For 11 crystals of space group P3m1, we calculated the elastic constant C12, lattice parameter a, elastic constant C44 and estimated Vickers hardness with PET-MAD-S 1.6 in UPET 0.3.1, and the results are gathered in the table below.

| crystal | C12 (GPa) | a (Å) | C44 (GPa) | estimated Vickers hardness (GPa) |
|---|---|---|---|---|
| GaIn5SbAs5 | 38.98 | 4.297 | 22.4 | 3.93 |
| GaIn2AsP2 | 41.51 | 4.122 | 28.8 | 4.96 |
| Ga2InAs3 | 36.22 | 4.114 | 30.5 | 5.11 |
| InBSb2 | 26.21 | 4.052 | 27.3 | 4.22 |
| GaIn2B3Sb6 | 29.62 | 4.026 | 27.3 | 4.62 |
| InBSbP | 45.91 | 3.881 | 27.8 | 6.33 |
| Si5Ge6C | 56.82 | 3.791 | 46.0 | 7.89 |
| AlBSbP | 50.09 | 3.766 | 40.3 | 8.41 |
| GaBAsP | 42.17 | 3.572 | 60.9 | 10.34 |
| B4Sb2AsP | 69.43 | 3.501 | 85.1 | 15.35 |
| Al2InPN2 | 69.90 | 3.464 | 58.4 | 9.18 |

The estimated Vickers hardness ranges from 3.93 GPa for GaIn5SbAs5 up to 15.35 GPa for B4Sb2AsP. There is a general tendency for the estimated Vickers hardness to be higher in crystals whose elastic constant C44 is higher. An exception appears with GaIn2AsP2 and InBSbP. The estimated Vickers hardness of GaIn2AsP2 is lower (4.96 GPa, against 6.33 GPa for InBSbP), even though GaIn2AsP2 has the higher elastic constant C44 (28.8 GPa, against 27.8 GPa). A word of caution: such calculations say nothing about whether all of these crystals can be made, and some of them exist only on paper.